**Current results on band gaps for crystals of space group R3 that contain oxygen**

The table below lists the band gaps I have calculated so far for 10 crystals of space group R3 that contain oxygen, using optB88-vdW in SIESTA 5.4.2. For the structures I used geometries previously relaxed with PBEsol. Unlike the other columns, the mean atomic mass needs no calculation beyond the formula.

```
crystal    mean atomic mass (u)  band gap (eV)
TiAlGa2O6                 31.03           0.00
TiGa3O6                   35.30           0.00
TiAl2GaO6                 26.75           0.00
TiAl3O6                   22.48           0.00
LiTa2AgO6                 57.27           2.21
AlGaIn2O6                 42.23           2.23
KLiTa2O6                  50.39           2.80
NaLiTa2O6                 48.78           3.27
AlGa3O6                   33.21           3.33
Al3GaO6                   24.67           4.89
```

For the 4 entries that contain titanium, I get a mean band gap of 0.00 eV. The other crystals give a mean of 3.12 eV. Knowing the mean atomic mass of a crystal here tells me little about its band gap.